Below are 9 crystals of space group P2_12_12 with their density, mean nearest-neighbour distance and lattice parameter c. The values were calculated with MACE-MPA-0, using MACE 0.3.16. Unlike the other columns, the mean atomic mass follows directly from the formula.

```
crystal  mean atomic mass (u)  density (g/cm³)  mean nearest-neighbour distance (Å)   c (Å)
Y4S5O                    53.2              3.9                                2.515  6.5630
Y4SO5                    46.8              4.8                                2.264  6.0157
HfO2                     70.2             10.6                                2.063  4.9272
HfSnO4                   60.2              8.1                                2.055  5.7787
ZrTiO4                   33.8              4.8                                1.969  5.7331
HfTiO4                   48.4              7.0                                1.964  5.6866
SnSiO4                   35.1              5.8                                1.840  5.4622
ZrSiO4                   30.6              4.9                                1.824  5.3810
SiGeO4                   27.5              5.2                                1.823  5.2419
```

Of the crystals in the table, Y4S5O has the largest lattice parameter c, 6.5630 Å, and HfO2 the smallest lattice parameter c, 4.9272 Å. As a tendency, a larger mean nearest-neighbour distance goes with a larger lattice parameter c.

Not every pair follows the tendency. HfO2 has a larger mean nearest-neighbour distance than HfTiO4 (2.063 Å against 1.964 Å), yet its lattice parameter c of 4.9272 Å is smaller than the 5.6866 Å of HfTiO4. For the 3 crystals that contain silicon, the lattice parameter c averages 5.3617 Å. The remaining crystals average 5.7840 Å.